**The Grüneisen parameter, linear thermal expansion coefficient at 300 K and density of crystals of three elements from calculation**

Using Quantum ESPRESSO 7.5 and PBEsol, we determined the Grüneisen parameter, linear thermal expansion coefficient at 300 K and density of 8 crystals of three elements. The table summarizes these results.

```
crystal,Grüneisen parameter at 300 K,linear thermal expansion at 300 K (×10⁻⁶/K),density (g/cm³)
TlAgTe (Pnma),2.0,22,9.047
Mg6SbAs3 (Cm),1.6,18,3.678
InTlS2 (R-3m),1.7,18,6.807
Mg2AgRh (Heusler),1.9,15,6.779
SrWS4 (I4_1/a),1.1,15,4.381
HfAlAu2 (Heusler),2.4,11,14.282
WSiGe (I4mm),1.8,7,11.166
Hf3TiN4 (P4/mmm),1.8,6,12.119
```

In general, a higher density went together with a larger Grüneisen parameter, although not in every case. One deviation concerned Hf3TiN4 and TlAgTe. Although Hf3TiN4 had the higher density, with 12.119 g/cm³ against 9.047 g/cm³, its Grüneisen parameter (1.8) was smaller than that of TlAgTe (2.0). Among these crystals, the density was highest for HfAlAu2, with 14.282 g/cm³, and lowest for Mg6SbAs3, with 3.678 g/cm³.